Computed formation energy, density of states near the Fermi level and volume per atom for crystals of space group P2_1/m

The following table contains calculated formation energy, density of states near the Fermi level and volume per atom for 7 crystals of space group P2_1/m. The calculations were done with PW91 in SIESTA.

\begin{tabular}{lrrr}
\hline
crystal & formation energy (eV/atom) & DOS within 0.2 eV of the Fermi level (states/eV per atom) & volume per atom (Å³) \\
\hline
NiIrGe2 & -0.261 & 0.314 & 15.251 \\
PtIrSi2 & -0.698 & 0.142 & 15.103 \\
ZrHfCuP & -0.811 & 0.665 & 16.976 \\
ZrHfCoP & -0.931 & 0.772 & 16.509 \\
ZrHfPdP & -0.955 & 0.706 & 18.129 \\
ZrHfNiP & -0.988 & 0.725 & 16.580 \\
ZrHfPtP & -1.150 & 0.484 & 18.278 \\
\hline
\end{tabular}

As a rule, though with some exceptions, I find a lower formation energy for crystals whose volume per atom is larger. For NiIrGe2 and PtIrSi2, the trend is reversed: NiIrGe2 has the larger volume per atom of the two (15.251 Å³ and 15.103 Å³), but the formation energy of NiIrGe2 (-0.261 eV/atom) is higher than that of PtIrSi2 (-0.698 eV/atom). ZrHfPtP has the largest volume per atom in the table, at 18.278 Å³, while the smallest volume per atom, 15.103 Å³, belongs to PtIrSi2.

I note that PW91 usually overestimates volumes slightly, which makes the densities slightly too low.